### Calculated values of formation energy and band gap across crystals of space group P4/nmm

Below we give the formation energy and band gap for 9 crystals of space group P4/nmm, as calculated with PW91 in SIESTA. The mean atomic mass column reflects the composition only and is not a result of the calculations.

```
crystal  mean atomic mass (u)  formation energy (eV/atom)  band gap (eV)
PdMoGe                     92                     -0.0805            0.0
PdSiGe                     69                      0.0658            0.0
PdIrGe                    124                     -0.2123            0.0
KMgBi                      91                     -0.5485            0.4
KMgAs                      46                     -0.7749            1.1
KMgSb                      62                     -0.6612            1.3
KMgP                       31                     -0.7454            1.7
NbPO5                      29                     -2.5224            3.1
TaPO5                      42                     -2.6133            3.7
```

The formation energy ranges from -2.6133 eV/atom for TaPO5 to 0.0658 eV/atom for PdSiGe. The formation energy and the band gap run in opposite directions: where the formation energy is higher, the band gap is usually smaller. One exception is KMgSb: its formation energy is higher than that of KMgAs (-0.6612 eV/atom against -0.7749 eV/atom), yet its band gap is larger (1.3 eV against 1.1 eV). The formation energy follows no steady direction through KMgP -0.7454 eV/atom, KMgAs -0.7749 eV/atom, KMgSb -0.6612 eV/atom, KMgBi -0.5485 eV/atom, although only a single element descends its group. Averaged over the 3 crystals that contain phosphorus, the formation energy is -1.9604 eV/atom. The other crystals give a mean of -0.3686 eV/atom.